# Crystals that contain titanium: Young's moduli

The Young's moduli of 8 crystals that contain titanium were obtained from PET-OMat-S calculations run in UPET 0.3.1, and the results are tabulated here. No calculation was needed for the mean atomic mass, which followed from the formula.

```json
[
  {"crystal": "TiNi4Mo", "structure": "C2/m", "Young's modulus (GPa)": 202, "mean atomic mass (u)": 63},
  {"crystal": "Hf3TiN2", "structure": "Amm2", "Young's modulus (GPa)": 271, "mean atomic mass (u)": 102},
  {"crystal": "Ti2TaNbCo12", "structure": "I4/mmm", "Young's modulus (GPa)": 268, "mean atomic mass (u)": 67},
  {"crystal": "TiAlAg2", "structure": "Cmcm", "Young's modulus (GPa)": 108, "mean atomic mass (u)": 73},
  {"crystal": "HfTi5W2C8", "structure": "C2/m", "Young's modulus (GPa)": 449, "mean atomic mass (u)": 55},
  {"crystal": "Ti3Al2W3C4", "structure": "P-3m1", "Young's modulus (GPa)": 316, "mean atomic mass (u)": 66},
  {"crystal": "Ti2NiWSi4", "structure": "Pm", "Young's modulus (GPa)": 159, "mean atomic mass (u)": 56},
  {"crystal": "Ti6TaNbSi8", "structure": "Fmmm", "Young's modulus (GPa)": 140, "mean atomic mass (u)": 49}
]
```

The mean atomic mass and the Young's modulus appeared unrelated across the table. A mean Young's modulus of 308 GPa was found for the 3 crystals that contain tungsten, compared with 198 GPa for the remaining ones. Although HfTi5W2C8 and Ti2NiWSi4 were almost equal in mean atomic mass (55 u and 56 u), their Young's modulus was not: 449 GPa for HfTi5W2C8 and 159 GPa for Ti2NiWSi4.